# Formation energy and mean nearest-neighbour distance of crystals that contain tantalum

The following values of formation energy and mean nearest-neighbour distance were obtained by calculation for 10 crystals that contain tantalum. All calculations used PBEsol as implemented in VASP.

```
crystal     structure  formation energy (eV/atom)  mean nearest-neighbour distance (Å)
TaBi2AsO8        P2/c                      -1.764                               1.8786
Li2TaO2         P-3m1                      -1.706                               1.9047
Ta3NbO10           Cm                      -2.864                               1.9306
Ta3V3B8            Cm                      -0.827                               2.0035
Ta4Nb2C3           Cm                      -0.600                               2.1682
Ta3Mo3C4N2         P2                      -0.576                               2.1898
Zr3Ta4C7          R3m                      -0.807                               2.2518
TaCo5CuRu        Pmm2                       0.030                               2.4922
Ta3ZnGa          Cmmm                      -0.136                               2.5286
ZrTaAl2        P4/mmm                      -0.317                               2.8721
```

In general, the formation energy is higher where the mean nearest-neighbour distance is larger. ZrTaAl2 and TaCo5CuRu do not follow the tendency. The mean nearest-neighbour distance is 2.8721 Å for ZrTaAl2 and 2.4922 Å for TaCo5CuRu, so larger for ZrTaAl2, while the formation energy of ZrTaAl2 (-0.317 eV/atom) is lower than that of TaCo5CuRu (0.030 eV/atom).

Of the crystals listed, 3 contain oxygen. Their mean formation energy is -2.111 eV/atom, while that of the others is -0.462 eV/atom. The formation energy ranges from -2.864 eV/atom for Ta3NbO10 to 0.030 eV/atom for TaCo5CuRu. With a mean nearest-neighbour distance of 1.9047 Å, Li2TaO2 is close to Ta3NbO10 (1.9306 Å). The formation energy of the two is nonetheless quite different, -1.706 eV/atom for Li2TaO2 and -2.864 eV/atom for Ta3NbO10.